# Fermi velocities of crystals of three elements

The table lists the Fermi velocities of 10 crystals of three elements, calculated with PBE in CP2K 2026.2. The structures used here had been relaxed previously with a separate method, PBEsol. The column of mean atomic mass depends only on the formula of each crystal, not on the calculations.

```
crystal  structure  mean Fermi velocity (×10⁵ m/s)  mean atomic mass (u)
HfTiO2        R-3m                             4.0                 64.59
TiWN2        P-6m2                             2.4                 64.93
Ni2TeO        P3m1                             3.2                 65.25
TiTaSi2       R-3m                             4.2                 71.25
ZrTaN2       P-3m1                             5.0                 75.05
Ni2OsSi    Heusler                             2.1                 83.93
TaSiGe2       R-3m                             5.9                 88.57
AlCuPt        P3m1                             7.0                 95.20
CuRh2Sn    Heusler                             5.0                 97.02
Ta2AlGa       Pmmm                             5.8                114.65
```

The Fermi velocity and the mean atomic mass tend to increase together across the table. Contrary to this tendency, the mean atomic mass of HfTiO2 (64.59 u) is lower than that of Ni2OsSi (83.93 u), even though the Fermi velocity of HfTiO2 (4.0 ×10⁵ m/s) is higher than that of Ni2OsSi (2.1 ×10⁵ m/s). The Fermi velocity is highest for AlCuPt, at 7.0 ×10⁵ m/s, and lowest for Ni2OsSi, at 2.1 ×10⁵ m/s.